## Computed band gaps of crystals of space group Cm

We calculated band gaps for 14 crystals of space group Cm. The method was PBE+D3. The program was CP2K 2026.2. The results are listed below. Geometries were taken from a PBEsol relaxation done beforehand. Unlike the other columns, the mean atomic mass needs no calculation. It is fixed by the formula.

| crystal | band gap (eV) | mean atomic mass (u) |
|---|---|---|
| MgZnO2 | 1.87 | 30 |
| MgZn3O4 | 1.30 | 36 |
| Mg2ZnCdO4 | 0.78 | 36 |
| Al3As2P | 1.44 | 44 |
| Li2Ga2Se3S | 0.00 | 53 |
| K3Na3Cu6As4 | 0.71 | 54 |
| AlGaIn2P4 | 1.14 | 56 |
| AlGaSe3 | 0.73 | 67 |
| GaIn3As2P2 | 0.20 | 78 |
| BaSrCd4Si4 | 0.00 | 79 |
| Al2GaInSb4 | 0.47 | 91 |
| Cu5Ag4Sn2Sb | 0.00 | 92 |
| ZnCd2TeSe2 | 0.65 | 96 |
| Hg6Te5Se | 0.00 | 160 |

A higher mean atomic mass tends to go with a smaller band gap. Compare ZnCd2TeSe2 with Li2Ga2Se3S. The mean atomic mass of ZnCd2TeSe2, 96 u, is higher than the 53 u of Li2Ga2Se3S. The band gap of ZnCd2TeSe2, 0.65 eV, is larger than the 0.00 eV of Li2Ga2Se3S. This goes against the tendency. The mean band gap is 1.32 eV for the 3 crystals that contain magnesium. For the remaining crystals it is 0.49 eV.